Surface energy and mean nearest-neighbour distance of films that contain indium

Here we look at 13 films that contain indium. Their surface energy and mean nearest-neighbour distance were calculated in MACE 0.3.16 with MACE-MPA-0+D3(BJ), and the table below shows the results.

```
crystal,crystal structure,film,surface energy (J/m²),mean nearest-neighbour distance (Å)
InCu3O2(100),P2,4.5 Å,0.904,1.9164
AlIn5N6(10-10),P31m,15.6 Å,1.671,2.0427
YSc2In3N6(100),C2/m,4.9 Å,2.547,2.2517
In5Sb2As3(11-20),R3m,6.6 Å,0.612,2.6669
Y2Sc2InN5(110),I4mm,4.7 Å,1.212,2.1958
In5AsP4(100),Imm2,4.2 Å,0.661,2.5158
InAs(110),zinc blende,4.4 Å,0.593,2.6080
Al3InSb3As(11-20),R3m,13.0 Å,0.893,2.5783
InSe(010),Pnnm,16.6 Å,0.644,2.6962
AlInO3(11-20),R3c,7.7 Å,1.589,1.9140
Ga2InAs2P(100),Imm2,4.0 Å,0.711,2.4099
GaIn2AsP2(100),Imm2,4.2 Å,0.686,2.4070
GaInP2(100),Pmn2_1,6.0 Å,0.767,2.3843
```

As for the mean nearest-neighbour distance, the two ends of the range are marked by InSe(010) with 2.6962 Å and by AlInO3(11-20) with 1.9140 Å. If you plot the mean nearest-neighbour distance against the surface energy, most points follow a falling trend, so a higher surface energy usually means a smaller mean nearest-neighbour distance. Not every pair follows the trend. Compare YSc2In3N6(100) and InCu3O2(100): the surface energy is 2.547 J/m² for YSc2In3N6(100) and 0.904 J/m² for InCu3O2(100), while the mean nearest-neighbour distance is 2.2517 Å and 1.9164 Å, so here the mean nearest-neighbour distance is larger for the crystal whose surface energy is higher. With surface energies of 0.904 J/m² and 0.893 J/m², InCu3O2(100) and Al3InSb3As(11-20) are practically alike in this respect, but their mean nearest-neighbour distances of 1.9164 Å and 2.5783 Å are clearly apart.